This table contains calculated values of density of states near the Fermi level and work function for 9 films with (010) faces that contain germanium. The calculations used r2SCAN and were carried out in VASP. The geometries are those obtained from an earlier relaxation with PBEsol.

```
crystal,crystal structure,film,DOS within 0.2 eV of the Fermi level (states/eV per atom),work function (eV)
PdPtGe2(010),Pmc2_1,12.3 Å,0.45,4.745
PdPtSiGe(010),P2_1/m,5.4 Å,0.45,4.710
RuGeO4(010),Cmmm,9.5 Å,0.54,6.398
TiSiGe(010),P2_1/c,9.8 Å,0.55,4.024
Ca2GeSn(010),–,"9 Å, Ca at the surface",0.57,3.542
TaW2Si4Ge2(010),Cm,9.2 Å,0.60,4.270
TaWSi2Ge2(010),Amm2,7.0 Å,0.62,4.276
TiNbGe2(010),Cmmm,7.0 Å,0.68,3.939
CoNiSiGe(010),Pmn2_1,10.5 Å,0.73,4.835
```

The work function is almost equal for PdPtGe2(010) (4.745 eV) and CoNiSiGe(010) (4.835 eV). The density of states near the Fermi level, however, differs clearly: 0.45 states/eV per atom against 0.73 states/eV per atom. The values of work function and density of states near the Fermi level in the table are not related in a clear way.